Volume per atom, longitudinal speed of sound and Debye temperature of crystals with the Heusler structure

The volume per atom, longitudinal speed of sound and Debye temperature tabulated here were calculated for 12 crystals with the Heusler structure. The calculations used r2SCAN and were run in the unnamed code.

| crystal | volume per atom (Å³) | longitudinal speed of sound (km/s) | elastic Debye temperature (K) |
|---|---|---|---|
| AlFeCo2 | 11.324 | 7.01 | 593.01 |
| GaFeCo2 | 11.404 | 6.22 | 511.30 |
| ZrNbMo2 | 17.502 | 5.07 | 248.56 |
| Ac2ZnPb | 33.287 | 2.72 | 142.30 |
| TaNb2W | 17.348 | 4.68 | 266.54 |
| Al2CoPt | 13.122 | 5.61 | 432.83 |
| FeRu2Sn | 14.783 | 5.78 | 418.64 |
| Li2TiAl | 14.693 | 7.16 | 598.20 |
| NbWMo2 | 16.172 | 5.90 | 411.18 |
| LiSc2Co | 16.491 | 5.34 | 331.83 |
| MnCo2Sb | 13.322 | 5.70 | 434.75 |
| IrWGe2 | 14.574 | 4.56 | 276.39 |

In terms of volume per atom, Ac2ZnPb (33.287 Å³) and AlFeCo2 (11.324 Å³) mark the two ends of the range. On balance, a larger volume per atom goes with a lower Debye temperature in this set. Li2TiAl and Al2CoPt illustrate an exception: the volume per atom of Li2TiAl (14.693 Å³) is larger than that of Al2CoPt (13.122 Å³), but the Debye temperature of Li2TiAl (598.20 K) is higher than that of Al2CoPt (432.83 K). The comparison of FeRu2Sn with IrWGe2 gives a further counter-example. The volume per atom of FeRu2Sn is larger (14.783 Å³ versus 14.574 Å³), yet its Debye temperature is higher, at 418.64 K as opposed to 276.39 K. Li2TiAl and IrWGe2 have almost the same volume per atom (14.693 Å³ and 14.574 Å³) but a clearly different Debye temperature (598.20 K and 276.39 K).